The table below lists the density, lattice parameter c and minimum optical phonon frequency of 9 crystals of the WC type, as they were calculated with SevenNet-0 in SevenNet 0.13.0.

| crystal | density (g/cm³) | c (Å) | min. optical phonon at Γ (cm⁻¹) |
|---|---|---|---|
| NbN | 8.0 | 2.906 | 475.5 |
| TaN | 14.8 | 2.900 | 422.9 |
| MoP | 7.2 | 3.194 | 262.1 |
| MoN | 8.9 | 2.851 | 213.7 |
| HfS | 10.1 | 3.458 | 183.3 |
| HfSe | 10.9 | 3.686 | 138.5 |
| HfTe | 10.9 | 3.990 | 136.3 |
| CuIr | 15.7 | 4.294 | 103.3 |
| RhW | 15.6 | 4.423 | 86.7 |

The values of the density spanned the range between MoP, with 7.2 g/cm³, and CuIr, with 15.7 g/cm³. Where the minimum optical phonon frequency was higher, the density was mostly lower. An exception was found in TaN and HfS. Although the minimum optical phonon frequency was higher for TaN (422.9 cm⁻¹) than for HfS (183.3 cm⁻¹), the density of TaN was higher: 14.8 g/cm³ against 10.1 g/cm³.